Listed below are 8 crystals of space group Pa-3 together with their formation energy, density and volume per atom, as calculated in SevenNet at the SevenNet-l3i5 level. We include the mean atomic mass for comparison, but it is derived from the formula rather than from the calculations.

```json
[
  {"crystal": "PtBi2", "formation energy (eV/atom)": -0.25, "density (g/cm³)": 12.8, "mean atomic mass (u)": 204.3, "volume per atom (Å³)": 26.517},
  {"crystal": "PtSb2", "formation energy (eV/atom)": -0.49, "density (g/cm³)": 10.4, "mean atomic mass (u)": 146.2, "volume per atom (Å³)": 23.428},
  {"crystal": "PtAs2", "formation energy (eV/atom)": -0.53, "density (g/cm³)": 10.3, "mean atomic mass (u)": 115.0, "volume per atom (Å³)": 18.588},
  {"crystal": "PtP2", "formation energy (eV/atom)": -0.71, "density (g/cm³)": 9.0, "mean atomic mass (u)": 85.7, "volume per atom (Å³)": 15.880},
  {"crystal": "RuS2", "formation energy (eV/atom)": -0.54, "density (g/cm³)": 6.1, "mean atomic mass (u)": 55.1, "volume per atom (Å³)": 15.065},
  {"crystal": "SnTe2O6", "formation energy (eV/atom)": -1.21, "density (g/cm³)": 4.8, "mean atomic mass (u)": 52.2, "volume per atom (Å³)": 18.158},
  {"crystal": "MnS2", "formation energy (eV/atom)": -0.46, "density (g/cm³)": 4.7, "mean atomic mass (u)": 39.7, "volume per atom (Å³)": 13.969},
  {"crystal": "SnSe2O6", "formation energy (eV/atom)": -1.04, "density (g/cm³)": 4.1, "mean atomic mass (u)": 41.4, "volume per atom (Å³)": 16.705}
]
```

Of the crystals listed, PtBi2 has the largest volume per atom (26.517 Å³) and MnS2 the smallest (13.969 Å³). There is a tendency, rather than a strict rule, for a larger volume per atom to accompany a higher mean atomic mass. The trend does not hold for SnTe2O6 and PtP2. Although the volume per atom of SnTe2O6 is larger (18.158 Å³ against 15.880 Å³), its mean atomic mass of 52.2 u is lower than the 85.7 u of PtP2.